Crystals of space group Fm-3m, calculated band gap, volume per atom and density

We calculated band gap, volume per atom and density for 11 crystals of space group Fm-3m with r2SCAN, using VASP. The table gives the results. Mean atomic masses are taken from the formulas, not from the calculations.

| crystal | band gap (eV) | volume per atom (Å³) | mean atomic mass (u) | density (g/cm³) |
|---|---|---|---|---|
| KSbF6 | 6.5 | 22.9 | 34.4 | 2.5 |
| Rb2NaSbCl6 | 3.4 | 30.2 | 52.8 | 2.9 |
| Rb3SbBr6 | 3.2 | 43.0 | 85.8 | 3.3 |
| Rb2TeCl6 | 2.8 | 30.2 | 56.8 | 3.1 |
| K2AgSbCl6 | 1.6 | 29.6 | 52.1 | 2.9 |
| KLi3 | 0.0 | 33.0 | 15.0 | 0.8 |
| In3Au | 0.0 | 23.7 | 135.4 | 9.5 |
| NiCu3 | 0.0 | 11.2 | 62.3 | 9.2 |
| Rb2NaCoF6 | 0.0 | 14.7 | 36.7 | 4.1 |
| MnNi6Sn | 0.0 | 12.0 | 65.7 | 9.1 |
| Ni7W | 0.0 | 11.1 | 74.3 | 11.1 |

Crystals with a higher mean atomic mass mostly have a higher density. Rb3SbBr6 departs from this. Its mean atomic mass is higher than that of NiCu3 (85.8 u against 62.3 u), yet its density is lower (3.3 g/cm³ against 9.2 g/cm³). Although its atoms are heavier, Rb3SbBr6 is the less dense of the two because they take up more room, 43.0 Å³ per atom against 11.2 Å³ for NiCu3.